Listed below are 8 crystals that contain lanthanum with their maximum atomic spin moment and band gap on the k-point mesh, as computed with r2SCAN in VASP. The crystal structures were relaxed beforehand with PBE+U, a different method from the one used for these values. Zero stands for any gap under 0.1 eV. Unlike the other columns, the mean atomic mass is obtained directly from the formula and not from the calculations.

```
crystal      structure  max. spin moment of an atom (μB)  mean atomic mass (u)  gap on the k-point mesh (eV)
LaMgCrO4        P4/nmm                               2.8                 39.89                          2.23
NaLaNi6O8          R-3                               0.1                 40.13                          0.00
La3Mn5SnO14       P321                               4.0                 44.96                          0.00
La2VCoO6        P2_1/c                               2.6                 48.37                          0.57
Ba2LaCo3O7          P1                               2.5                 54.03                          0.00
LaMn2PbO6          R32                               3.4                 55.20                          0.00
BaLaCrO4          Cmcm                               2.8                 56.03                          2.19
La3CrReO9          P-1                               2.6                 57.07                          0.52
```

Of the crystals listed, La3Mn5SnO14 has the largest maximum atomic spin moment (4.0 μB) and NaLaNi6O8 the smallest (0.1 μB). The values show no systematic dependence of the band gap on the k-point mesh on the maximum atomic spin moment.